Manganese-doped crystals: calculated distance to the site's neighbours and change in volume per atom

Listed below are 8 manganese-doped crystals together with their distance to the site's neighbours and change in volume per atom. These values were obtained from calculations with SevenNet-0 performed in SevenNet.

| crystal | crystal structure | defect | mean distance to neighbours (Å) | change in volume (%) |
|---|---|---|---|---|
| MgZnO2 | Pmn2_1 | Mn-doped, cell of 32 atoms | 2.08 | 0.836 |
| FeNi | P4/mmm | Mn-doped, cell of 32 atoms | 2.55 | -0.039 |
| SiGe | zinc blende | Mn-doped, cell of 32 atoms | 2.34 | -0.246 |
| Ge | P6_3/mmc | Mn-doped, cell of 32 atoms | 2.34 | -0.360 |
| Cu2O | P4_2/nnm | Mn-doped, −1.5% biaxial strain in the (001) plane, cell of 24 atoms | 1.97 | -0.627 |
| CdTe | wurtzite | Mn-doped, cell of 36 atoms | 2.76 | -0.793 |
| AlMoB | Cmcm | Mn-doped, cell of 30 atoms | 2.29 | -1.305 |
| ZrO2 | P2_1/c | Mn-doped, cell of 24 atoms | 2.12 | -1.718 |

Among these crystals, Mn-doped ZrO2 had the smallest change in volume per atom (-1.718 %) and Mn-doped MgZnO2 the largest (0.836 %). The values in the table gave no indication that the distance to the site's neighbours depended on the change in volume per atom in a systematic way.